For 9 crystals that contain vanadium, the maximum atomic spin moments were calculated with HSEsol in VASP 6.6.1. The results are listed in the table below. The crystal structures were relaxed beforehand with rev-vdW-DF2. No calculation is involved in the mean atomic mass, which follows from the composition given by the formula.

```
crystal     structure  mean atomic mass (u)  max. spin moment of an atom (μB)
V2W2Te5Se3       P3m1                   112                              1.35
VPtTe2Se2        P2/m                   110                              1.89
VGe2SbTe5        P3m1                   106                              2.10
VPtSnSe6         P3m1                    93                              1.89
VMoP2I2         P-6m2                    77                              1.74
VAgP2Se6           C2                    69                              1.94
VCuP2Se6           C2                    65                              1.92
LiVP2Se6           C2                    59                              1.90
VWMo2S8         P-6m2                    57                              1.11
```

The maximum atomic spin moment is largest for VGe2SbTe5 (2.10 μB) and smallest for VWMo2S8 (1.11 μB). Knowing the mean atomic mass of a crystal in this table does not allow a useful estimate of its maximum atomic spin moment. Although the mean atomic mass of V2W2Te5Se3 (112 u) is close to that of VPtTe2Se2 (110 u), the maximum atomic spin moment of V2W2Te5Se3 is 1.35 μB, clearly different from the 1.89 μB of VPtTe2Se2.